# Calculated density of states near the Fermi level and mean nearest-neighbour distance for films that contain palladium

The table below lists the density of states near the Fermi level and mean nearest-neighbour distance of 10 films that contain palladium, all calculated with PBE in Quantum ESPRESSO.

| crystal | crystal structure | film | DOS within 0.2 eV of the Fermi level (states/eV per atom) | mean nearest-neighbour distance (Å) |
|---|---|---|---|---|
| HgPd2Pt(010) | C2/m | 5.8 Å | 1.3 | 2.7304 |
| NiPdGe(100) | P4/nmm | 7.3 Å | 0.5 | 2.4140 |
| PdSbTe(001) | P2_13 | 13.3 Å | 0.4 | 2.7049 |
| PdPtSi(110) | half-Heusler | 10.1 Å | 0.4 | 2.4460 |
| AlPd(110) | CsCl type | 6.5 Å | 0.4 | 2.6212 |
| PdSe2(110) | Pa-3 | 6.6 Å | 0.6 | 2.4334 |
| Pd3Te4S2(10-10) | – | 11 Å, S at the surface | 0.4 | 2.5645 |
| Pd2Si(10-10) | P-62m | 22.6 Å | 0.2 | 2.4593 |
| PdPtBiSb(11-20) | P3m1 | 4.3 Å | 0.5 | 2.6567 |
| Ni3Pd2(001) | Immm | 6.8 Å | 1.7 | 2.4900 |

Comparing mean nearest-neighbour distance with density of states near the Fermi level, we find no clear relation between the two in this table. Of all the crystals listed, Ni3Pd2(001) has the highest density of states near the Fermi level, 1.7 states/eV per atom, while Pd2Si(10-10) has the lowest, 0.2 states/eV per atom.